Table 1 gives calculated values of transverse speed of sound and volume per atom for 13 crystals that contain gallium. The calculations used r2SCAN and were run in VASP.

\begin{tabular}{lrr}
\hline
crystal & transverse speed of sound (km/s) & volume per atom (Å³) \\
\hline
AlGa3SbAs3 (R3m) & 2.922 & 24.29 \\
MnGaCo2 (Heusler) & 3.364 & 11.43 \\
Al2GaInN4 (P-4m2) & 4.387 & 11.83 \\
Al2GaAs3 (I-4m2) & 3.307 & 22.84 \\
Al3GaSb2As2 (Cmm2) & 2.972 & 26.00 \\
Al2GaP3 (P3m1) & 4.285 & 20.41 \\
Ga3BN4 (P-43m) & 5.019 & 9.83 \\
Ga2PN (P-4m2) & 3.843 & 15.48 \\
Al3GaAs2P2 (Pm) & 3.774 & 21.59 \\
Ga4Te2SeS3 (Cm) & 2.192 & 26.76 \\
GaInSbP (R3m) & 2.586 & 27.23 \\
Ga2InAs3 (I-4m2) & 2.655 & 24.60 \\
ScGa2N3 (P3m1) & 3.626 & 12.46 \\
\hline
\end{tabular}

Where the transverse speed of sound is higher, the volume per atom is usually smaller. One exception concerns Al2GaP3 and MnGaCo2. Of the two, Al2GaP3 has the higher transverse speed of sound, at 4.285 km/s compared with 3.364 km/s. Its volume per atom of 20.41 Å³ is nevertheless larger than the 11.43 Å³ found for MnGaCo2. With 3.364 km/s and 3.307 km/s, the transverse speeds of sound of MnGaCo2 and Al2GaAs3 are close. Their volumes per atom of 11.43 Å³ and 22.84 Å³ are not.